# Crystals that contain phosphorus: minimum direct gap, mean nearest-neighbour distance and density

Each row is one of 12 crystals that contain phosphorus. The columns give the minimum direct gap, mean nearest-neighbour distance and density. These were calculated in GPAW 26.7.0 with rSCAN.

| crystal | minimum direct gap (eV) | mean nearest-neighbour distance (Å) | density (g/cm³) |
|---|---|---|---|
| BP (wurtzite) | 2.9 | 1.957 | 3.0 |
| GaBP2 (R3m) | 1.4 | 2.079 | 3.7 |
| GaBSbP (P3m1) | 1.1 | 2.157 | 5.0 |
| AlBSbP (P3m1) | 1.4 | 2.162 | 4.1 |
| InBSbP (P3m1) | 0.7 | 2.206 | 5.3 |
| GaP (R-3m) | 1.6 | 2.297 | 4.1 |
| GaAlP2 (P3m1) | 2.0 | 2.369 | 3.2 |
| Al4AsP3 (I-42m) | 1.9 | 2.380 | 2.7 |
| AlGa2InP4 (Pm) | 1.7 | 2.387 | 3.9 |
| Zn2PI (P3m1) | 1.2 | 2.405 | 4.6 |
| AlInAsP (Pmm2) | 1.6 | 2.454 | 4.3 |
| In4As3P (P-43m) | 0.3 | 2.597 | 5.4 |

Crystals with a higher density mostly have a smaller minimum direct gap. The tendency does not hold for GaP and GaBP2. The density of GaP is higher (4.1 g/cm³, against 3.7 g/cm³ for GaBP2). Its minimum direct gap is larger (1.6 eV, against 1.4 eV).